### Poisson's ratio, elastic constant C11 and volume per atom for a set of crystals of space group P-3m1 that contain platinum

Listed below are the calculated Poisson's ratio, elastic constant C11 and volume per atom of 10 crystals of space group P-3m1 that contain platinum. The calculations were done with PET-OMat-S in UPET.

```
crystal      Poisson's ratio  C11 (GPa)  volume per atom (Å³)
Co2PtSi6              0.3453        214                 13.92
Al6Cu2Pt              0.3270        155                 16.57
PdPtSn2               0.3621        132                 20.79
PdPtTe2               0.4100        131                 22.19
PdPtTe4               0.2908        124                 25.75
CuPtSn2               0.3912        115                 20.13
AuPtSn2               0.3910        107                 22.19
MnPtTe2               0.4161        106                 22.23
Hg2PdPt3Te6           0.3338         92                 25.51
AgPtSn2               0.3701         79                 22.66
```

The highest elastic constant C11 in the table belongs to Co2PtSi6, with 214 GPa, and the lowest elastic constant C11 to AgPtSn2, with 79 GPa. Looking down the table, one sees that the elastic constant C11 mostly runs opposite to the volume per atom: crystals with a larger volume per atom usually have a lower elastic constant C11.

A comparison of PdPtTe4 with MnPtTe2 runs against this tendency: PdPtTe4 has a larger volume per atom (25.75 Å³ against 22.23 Å³), and yet its elastic constant C11, 124 GPa, is higher than the 106 GPa of MnPtTe2. The tendency is broken again by PdPtTe2 and CuPtSn2. For PdPtTe2 we find a larger volume per atom than for CuPtSn2, namely 22.19 Å³ against 20.13 Å³, and yet an elastic constant C11 of 131 GPa, which is higher than the 115 GPa found for CuPtSn2.